Poisson's ratio and maximum zone-centre phonon frequency without LO shift for a set of crystals of two elements

Below are Poisson's ratio and maximum zone-centre phonon frequency without LO shift of 10 crystals of two elements. They come from PBEsol+D3(BJ) calculations run in SIESTA.

\begin{tabular}{lrrr}
\hline
crystal & structure & Poisson's ratio & max. phonon at Γ, no LO shift (cm⁻¹) \\
\hline
HgSe & zinc blende & 0.409 & 159.95 \\
GaP & wurtzite & 0.252 & 381.85 \\
CdSe & zinc blende & 0.400 & 186.83 \\
InP & zinc blende & 0.303 & 310.55 \\
InAs & zinc blende & 0.312 & 222.00 \\
In2O3 & R-3c & 0.331 & 587.07 \\
MgSe & zinc blende & 0.368 & 288.01 \\
InP & wurtzite & 0.302 & 339.74 \\
HgTe & zinc blende & 0.385 & 137.53 \\
ZnSe & zinc blende & 0.355 & 226.84 \\
\hline
\end{tabular}

HgSe has the highest Poisson's ratio in the table, at 0.409. GaP has the lowest, at 0.252. Crystals with a higher maximum zone-centre phonon frequency without LO shift mostly have a lower Poisson's ratio.

In2O3 and InP (zinc blende) go against the tendency. The maximum zone-centre phonon frequency without LO shift is higher for In2O3, at 587.07 cm⁻¹ against 310.55 cm⁻¹. Its Poisson's ratio is still higher, at 0.331 against 0.303. For the 3 crystals that contain phosphorus, the mean Poisson's ratio is 0.286. For the rest it is 0.366. Each step down the group in ZnSe 0.355, CdSe 0.400, HgSe 0.409 brings a rise in the Poisson's ratio.